# Computed electronic permittivity and bulk modulus for crystals that contain iodine

We consider 10 crystals that contain iodine. Their electronic permittivity and bulk modulus were calculated at the PBEsol level with VASP and are listed in the table.

| crystal | structure | electronic relative permittivity | bulk modulus (GPa) |
|---|---|---|---|
| Ca6As2PI3 | C2/m | 6.47 | 35 |
| NaLi3I4 | Pm-3m | 4.05 | 21 |
| Sr2BIN2 | R-3m | 4.04 | 46 |
| Li4IBr3 | Pm-3m | 3.75 | 27 |
| Na4H3I | Pm-3m | 3.35 | 19 |
| CsRbIBr | I4/mmm | 3.27 | 15 |
| Cs4IBr3 | Im-3m | 3.25 | 15 |
| CsRb3I2Br2 | I4mm | 3.24 | 15 |
| Cs2NaI3 | P-3m1 | 3.10 | 12 |
| CsRbICl | P4mm | 2.60 | 10 |

- Of all entries, Sr2BIN2 shows the highest bulk modulus and CsRbICl the lowest, at 46 GPa and 10 GPa respectively.
- As a rule, though not without exceptions, the crystals with the higher bulk moduli also show the higher electronic permittivities.
- An example that departs from the trend is Sr2BIN2. Its bulk modulus of 46 GPa lies above the 35 GPa of Ca6As2PI3, yet its electronic permittivity is lower: 4.04 against 6.47.
- Averaged over the 5 crystals that contain caesium, the bulk modulus is 13 GPa. For the remaining crystals, the average is 30 GPa.